For this screening we calculated the volume per atom and band gap of 9 crystals that contain lanthanum using PBEsol+D3 as implemented in SIESTA, and the results are collected in the table.

```
crystal                    volume per atom (Å³)  band gap (eV)
LaTeCl (P4/nmm)                           27.33           0.45
KLaSn2O6 (Fm-3m)                          13.46           0.98
LaClO (P4/nmm)                            18.67           3.88
LaB2ClO4 (P-1)                            12.99           4.61
KLaSn2O6 (I-42m)                          13.39           1.38
La2B4BrClO8 (P1)                          13.24           4.12
La2AsN (P4/mmm)                           23.40           0.00
LaAlO3 (cubic perovskite)                 10.67           3.43
LaAuO2 (R-3m)                             18.87           2.66
```

- The volume per atom spans from 10.67 Å³ for LaAlO3 up to 27.33 Å³ for LaTeCl.
- On the whole, the band gap and the volume per atom run against each other: where the band gap is larger, the volume per atom tends to be smaller.
- An exception to this trend shows up with LaClO and KLaSn2O6 (I-42m). Although LaClO has the larger band gap of the two (3.88 eV against 1.38 eV), its volume per atom is larger, at 18.67 Å³ against 13.39 Å³.
- We also see an exception in La2B4BrClO8 compared with LaAlO3. At 4.12 eV, La2B4BrClO8 has a larger band gap than LaAlO3 (3.43 eV), but a larger volume per atom (13.24 Å³ against 10.67 Å³).

These results don't show which of the crystals can be made in practice, and a few of them exist only on paper.